Formation energy, band gap and volume per atom of crystals of space group I-4m2

We calculated the formation energy, band gap and volume per atom of 17 crystals of space group I-4m2 with SCAN, running the calculations in VASP. The table gathers the results.

```json
[
  {"crystal": "KScF4", "formation energy (eV/atom)": -3.72, "band gap (eV)": 6.4, "volume per atom (Å³)": 15.9},
  {"crystal": "ZrHfSi2O8", "formation energy (eV/atom)": -3.53, "band gap (eV)": 5.4, "volume per atom (Å³)": 10.7},
  {"crystal": "KInF4", "formation energy (eV/atom)": -2.73, "band gap (eV)": 4.8, "volume per atom (Å³)": 16.4},
  {"crystal": "ZrHfGe2O8", "formation energy (eV/atom)": -2.84, "band gap (eV)": 4.8, "volume per atom (Å³)": 11.7},
  {"crystal": "ZrTiO4", "formation energy (eV/atom)": -3.57, "band gap (eV)": 2.6, "volume per atom (Å³)": 12.9},
  {"crystal": "Al2GaAsP2", "formation energy (eV/atom)": -0.59, "band gap (eV)": 1.8, "volume per atom (Å³)": 21.1},
  {"crystal": "Al2InAsP2", "formation energy (eV/atom)": -0.55, "band gap (eV)": 1.8, "volume per atom (Å³)": 22.8},
  {"crystal": "Cd3SeS2", "formation energy (eV/atom)": -0.74, "band gap (eV)": 1.2, "volume per atom (Å³)": 26.3},
  {"crystal": "Si5Ge", "formation energy (eV/atom)": 0.01, "band gap (eV)": 0.8, "volume per atom (Å³)": 20.4},
  {"crystal": "Si3Ge5Sn2", "formation energy (eV/atom)": 0.09, "band gap (eV)": 0.3, "volume per atom (Å³)": 24.0},
  {"crystal": "Mo3Ge5Sn2", "formation energy (eV/atom)": 0.57, "band gap (eV)": 0.0, "volume per atom (Å³)": 23.5},
  {"crystal": "In3Sb2As", "formation energy (eV/atom)": -0.21, "band gap (eV)": 0.0, "volume per atom (Å³)": 32.4},
  {"crystal": "In5Sb3As2", "formation energy (eV/atom)": -0.21, "band gap (eV)": 0.0, "volume per atom (Å³)": 32.1},
  {"crystal": "Ge5SnPb4", "formation energy (eV/atom)": 0.18, "band gap (eV)": 0.0, "volume per atom (Å³)": 31.2},
  {"crystal": "Si5C", "formation energy (eV/atom)": 0.23, "band gap (eV)": 0.0, "volume per atom (Å³)": 16.4},
  {"crystal": "Ge5Sn2Pb3", "formation energy (eV/atom)": 0.15, "band gap (eV)": 0.0, "volume per atom (Å³)": 30.6},
  {"crystal": "In5As2N3", "formation energy (eV/atom)": 0.01, "band gap (eV)": 0.0, "volume per atom (Å³)": 20.0}
]
```

A crystal with a higher formation energy will, more often than not, have a smaller band gap. Si3Ge5Sn2 and In3Sb2As run against this tendency. Si3Ge5Sn2 has the higher formation energy of the two (0.09 eV/atom and −0.21 eV/atom), while its band gap is larger (0.3 eV and 0.0 eV). Si5Ge and In5Sb3As2 break the trend as well: Si5Ge has the higher formation energy (0.01 eV/atom against −0.21 eV/atom), yet its band gap of 0.8 eV is larger than the 0.0 eV of In5Sb3As2. For ZrHfSi2O8, the formation energy is −3.53 eV/atom and the band gap is 5.4 eV. For ZrTiO4, the formation energy is −3.57 eV/atom, close to that of ZrHfSi2O8, but the band gap is 2.6 eV. We cannot tell from these calculations whether all of the crystals can be made. Some of them exist only on paper.